Crystals of space group I-42d: band gaps

I ran mBJ+SOC calculations in VASP on 6 crystals of space group I-42d, and the table below collects their band gaps. The geometries come from an earlier relaxation with HSE06. The mean atomic mass needs no calculation. It is fixed by the formula.

| crystal | band gap (eV) | mean atomic mass (u) |
|---|---|---|
| CO2 | 10.27 | 14.67 |
| GeO2 | 6.73 | 34.88 |
| BeCN2 | 5.34 | 12.26 |
| BeGeN2 | 4.70 | 27.41 |
| SnO2 | 4.59 | 50.24 |
| BePbN2 | 1.15 | 61.06 |

The band gap is largest for CO2 and smallest for BePbN2, at 10.27 eV and 1.15 eV respectively. The band gap and the mean atomic mass tend to move in opposite directions in this table. I note an exception in CO2 and BeCN2. The band gap is 10.27 eV for CO2 and 5.34 eV for BeCN2, and the mean atomic mass is 14.67 u and 12.26 u, so the mean atomic mass of CO2 is higher. The 3 crystals that contain oxygen have a mean band gap of 7.20 eV. The others average 3.73 eV.